## Computed electron affinity and minimum direct gap for films with (110) faces

This table contains the electron affinity and minimum direct gap of 12 films with (110) faces. All values were obtained from calculations with LDA in VASP. The crystal structures used in these calculations had previously been relaxed with PBEsol.

```
crystal       crystal structure                     film  electron affinity (eV)  minimum direct gap (eV)
SiGe(110)           zinc blende         17.6 Å, H-capped                   3.788                      0.7
SrSe(110)             rock salt                   19.7 Å                   2.720                      1.6
GeSn(110)           zinc blende          4.3 Å, H-capped                   3.636                      1.7
CsF(110)              rock salt                    8.4 Å                   0.994                      4.5
CdCN2(110)                I-42d                    3.4 Å                   3.273                      3.1
ScN(110)                      –  10 Å, Sc at the surface                   3.379                      0.7
GeSnO4(110)              I4_1md                    9.2 Å                   6.663                      1.7
LiAsSe2(110)               C2/m                    5.4 Å                   4.973                      0.4
MgZnTe2(110)                  –  11 Å, Te at the surface                   3.659                      2.0
Si3SO5(110)                   –   11 Å, S at the surface                   4.381                      2.9
SrO(110)              rock salt                    9.1 Å                   1.728                      1.7
HfTiO4(110)              Pmc2_1                    7.1 Å                   4.417                      3.5
```

There is no evident relation in this table between the electron affinity of a crystal and its minimum direct gap. The minimum direct gap ranges from 0.4 eV for LiAsSe2(110) to 4.5 eV for CsF(110).